# Calculated mean nearest-neighbour distance and maximum atomic spin moment of crystals of space group C2/m

All mean nearest-neighbour distance and maximum atomic spin moment values for the 8 crystals of space group C2/m below were calculated in VASP at the PBEsol level.

| crystal | mean nearest-neighbour distance (Å) | max. spin moment of an atom (μB) |
|---|---|---|
| Ni2Cu2Ru | 2.491 | 0.93 |
| Al2CoRh | 2.493 | 0.57 |
| Ca2LaRuO6 | 2.074 | 1.97 |
| Fe2Sb2O7 | 1.954 | 3.71 |
| NaFeS2O8 | 1.592 | 4.03 |
| Co3Ni8Pt | 2.450 | 1.70 |
| Co3Ni | 2.438 | 1.61 |
| Ca2YRuO6 | 2.051 | 1.95 |

In general, a larger mean nearest-neighbour distance goes along with a smaller maximum atomic spin moment in this set. The tendency does not hold for every pair. Ca2LaRuO6 has the larger mean nearest-neighbour distance (2.074 Å against 2.051 Å for Ca2YRuO6), yet its maximum atomic spin moment of 1.97 μB is larger than that of Ca2YRuO6, at 1.95 μB. The calculations do not establish that each of these crystals can be made, and some of them have so far existed only on paper.